Computed effective electron mass and Young's modulus of crystals that contain silicon

VASP 6.6.1 calculations at the r2SCAN level provide the effective electron mass and Young's modulus listed here for 18 crystals that contain silicon.

| crystal | structure | electron mass (mₑ) | Young's modulus (GPa) |
|---|---|---|---|
| GeSiC2 | P3m1 | 0.381 | 421 |
| Si2CO6 | C2 | 0.517 | 164 |
| Cd2Si2SbAs3 | C2 | 0.073 | 82 |
| Nb2Co2SiGe | P-4m2 | 0.254 | 288 |
| AlIn2Si3C3N3 | P31m | 0.293 | 300 |
| Mg8SiGe3 | Pm-3m | 0.239 | 116 |
| CdSiSb2 | I-42d | 0.043 | 67 |
| Cd2Si2Sb3As | C2 | 0.051 | 71 |
| Mg2SiSnAs4 | I-4 | 0.137 | 74 |
| Ti2SiGeO8 | I-4m2 | 3.590 | 247 |
| SiGe | P-3m1 | 0.224 | 151 |
| SiGeSn2O8 | Pmmm | 0.255 | 303 |
| Si5Sn3 | P-43m | 0.177 | 115 |
| Be2SiGeAs4 | I-4 | 0.305 | 146 |
| HfPtSi | half-Heusler | 1.058 | 196 |
| Be2SiSnAs4 | I-4 | 0.297 | 129 |
| Si2SnPbO8 | Cmmm | 0.250 | 302 |
| Si3GeO8 | Pmmm | 0.450 | 497 |

Effective electron mass and Young's modulus tend to rise together here: a higher Young's modulus mostly comes with a larger effective electron mass. Not every pair follows this. For SiGeSn2O8, the Young's modulus is higher than for Si2CO6 (303 GPa against 164 GPa), but the effective electron mass is smaller (0.255 mₑ against 0.517 mₑ). The 3 crystals that contain cadmium have a mean Young's modulus of 73 GPa, the others one of 230 GPa. Of all entries, Si3GeO8 has the highest Young's modulus, at 497 GPa, and CdSiSb2 the lowest, at 67 GPa.